Calculated volume per atom, minimum direct gap, formation energy and density of crystals of four elements

For 19 crystals of four elements we calculated the volume per atom, minimum direct gap, formation energy and density with r2SCAN in GPAW, and the results are in the table below.

```
crystal,volume per atom (Å³),minimum direct gap (eV),formation energy (eV/atom),density (g/cm³)
CaZrAl2O6 (R32),9.88,4.3,-3.3291,4.7
ScNbSi2O8 (I-4m2),10.42,3.5,-3.1125,4.3
HfSiSn2O8 (Immm),11.13,3.0,-2.4730,7.1
Hf2SiSnO8 (I-4m2),11.94,4.2,-2.9561,7.3
MgZn2Se2S (P3m1),18.47,1.0,-0.8858,5.2
Al3InP3N (Pmm2),18.48,1.3,-0.6280,3.4
SrGaSiH (P3m1),18.91,1.5,-0.4950,4.1
Al2InAs2N (Imm2),19.68,0.2,-0.4255,4.7
CdAu2SiS4 (I-42m),22.02,0.5,-0.3843,6.2
Zn3SnSe2S2 (Cmm2),23.12,1.8,-0.6655,4.8
Ga2CuAuSe4 (I-4),23.29,0.2,-0.4796,6.4
Na2LiScCl6 (Fm-3m),24.12,4.2,-2.1290,2.1
NbCu3Te3Se (R3m),25.59,1.6,-0.4346,6.0
YAgTeS (Pmm2),25.81,0.9,-1.2590,5.7
CdHgSeS (Pmm2),27.49,0.4,-0.5199,6.4
Na3CaLuSe4 (P-43m),30.09,3.2,-1.4486,3.7
Al2GaIn5Te8 (C2),31.93,1.0,-0.4059,5.6
Cs2AgSbBr6 (Fm-3m),35.55,2.2,-1.3651,4.6
CsGeIBr2 (Amm2),38.96,1.0,-1.2712,4.2
```

There is a rough trend that the minimum direct gap is smaller where the formation energy is higher. NbCu3Te3Se and YAgTeS go the other way. Although the formation energy of NbCu3Te3Se (−0.4346 eV/atom) is higher than that of YAgTeS (−1.2590 eV/atom), the minimum direct gap of NbCu3Te3Se (1.6 eV) is larger than that of YAgTeS (0.9 eV). Looking at the 4 crystals that contain oxygen, their minimum direct gap averages 3.8 eV. The other crystals average 1.4 eV.